Status of the ionisation energy and band gap calculations for films that contain selenium

In this round I calculated ionisation energy and band gap for 15 films that contain selenium using VASP with PBEsol, and I list the values here.

| crystal | crystal structure | film | ionisation energy (eV) | band gap (eV) |
|---|---|---|---|---|
| Cd2SnTeSe2(11-20) | P3m1 | 8.4 Å | 4.44 | 0.3 |
| SnPb4Se5(010) | R-3m | 4.3 Å | 4.66 | 1.3 |
| Pb7Se2S5(100) | C2/m | 8.2 Å | 4.73 | 1.0 |
| Bi3SbTe5Se(010) | Cm | 6.5 Å | 4.85 | 0.7 |
| CdPbSeS(11-20) | R3m | 8.2 Å | 4.88 | 1.2 |
| Cd4HgTe4Se(010) | Imm2 | 11.4 Å | 5.21 | 0.8 |
| GaAgTeSe(010) | Cc | 8.6 Å | 5.36 | 1.3 |
| Ga2SeS(100) | Pmn2_1 | 5.6 Å | 5.44 | 0.3 |
| ZnCdTeSe(110) | – | 9 Å, Se at the surface | 5.47 | 1.3 |
| BeCd4Te3Se2(010) | Cm | 8.6 Å | 5.51 | 1.6 |
| Zn4HgTe2Se3(11-20) | R3m | 4.2 Å | 5.54 | 2.1 |
| Zn2SeS(010) | Cm | 5.8 Å | 5.81 | 2.1 |
| Cd5Se2S3(010) | Cm | 4.2 Å | 5.87 | 2.0 |
| ZnCdSe2(010) | Cm | 4.1 Å | 5.96 | 2.4 |
| ZnIn2Se4(101) | I-42m | 5.1 Å | 6.19 | 1.4 |

ZnIn2Se4(101) comes out with the highest ionisation energy in the table, 6.19 eV, while the lowest ionisation energy, 4.44 eV, belongs to Cd2SnTeSe2(11-20). On the whole, a higher ionisation energy is mostly found in the crystals whose band gap is larger.

The trend fails for SnPb4Se5(010) and Ga2SeS(100). SnPb4Se5(010) leads in band gap, 1.3 eV to 0.3 eV, and yet its ionisation energy of 4.66 eV is lower than the 5.44 eV of Ga2SeS(100). Among the crystals that contain lead, 3 in all, the ionisation energy averages 4.76 eV, against 5.47 eV for the others.